## Calculated volume per atom, minimum optical phonon frequency and band gap of crystals of four elements

This table holds the volume per atom, minimum optical phonon frequency and band gap that I calculated for 12 crystals of four elements. The calculations were done with AM05 in SIESTA.

| crystal | volume per atom (Å³) | min. optical phonon at Γ (cm⁻¹) | band gap (eV) |
|---|---|---|---|
| RbCaIBr2 (Pmma) | 38.788 | -30 | 3.8 |
| KGeI2Br (P4/mmm) | 37.910 | -75 | 0.2 |
| MgCd3Te2Se2 (P3m1) | 31.370 | 25 | 0.6 |
| Rb2ScInSe4 (I-42m) | 30.731 | 50 | 2.0 |
| InCd2AgSe4 (I-42m) | 28.125 | 36 | 0.3 |
| CdSnPb2Se4 (R3m) | 26.978 | 44 | 0.3 |
| Na2AlGaS4 (I-4) | 22.942 | 95 | 3.2 |
| CsLiWO4 (F-43m) | 21.507 | -91 | 4.8 |
| AlIn2SbN2 (Imm2) | 19.139 | 65 | 0.0 |
| Ba2ScTaO6 (P4/mmm) | 13.856 | -93 | 1.0 |
| CaSn2PbO6 (P4/mmm) | 13.585 | -213 | 0.9 |
| Li2TaSbO6 (R-3) | 10.771 | 100 | 2.7 |

I see no clear relation between the volume per atom and the minimum optical phonon frequency in this table. I find the highest minimum optical phonon frequency for Li2TaSbO6 (100 cm⁻¹) and the lowest for CaSn2PbO6 (-213 cm⁻¹). The table gives phonon frequencies. I have written imaginary ones as negative values, and each of them indicates that the structure is not stable in this arrangement. The results do not establish that all of these crystals can be made. Some of them are only known on paper.